### Computed Fermi velocity and formation energy for crystals of three elements

Calculation setup: r2SCAN, code GPAW 26.7.0. The table gives Fermi velocity and formation energy for 6 crystals of three elements.

| crystal | structure | mean Fermi velocity (×10⁵ m/s) | formation energy (eV/atom) |
|---|---|---|---|
| Ag2AuGe | F-43m | 10.25 | 0.1000 |
| InAgSn | half-Heusler | 10.10 | 0.1117 |
| Al2CuAg | Pmm2 | 8.74 | -0.0505 |
| Cu2PdSn | P-6m2 | 7.85 | 0.0888 |
| GaAuS2 | P-3m1 | 3.46 | -0.1835 |
| TiAlNi2 | Heusler | 3.26 | -0.6401 |

There is a positive tendency between formation energy and Fermi velocity. Where the formation energy is higher, the Fermi velocity is mostly higher too. Compare InAgSn with Ag2AuGe: formation energy 0.1117 eV/atom against 0.1000 eV/atom, so InAgSn has the higher formation energy. Its Fermi velocity, 10.10 ×10⁵ m/s, is still lower than the 10.25 ×10⁵ m/s of Ag2AuGe.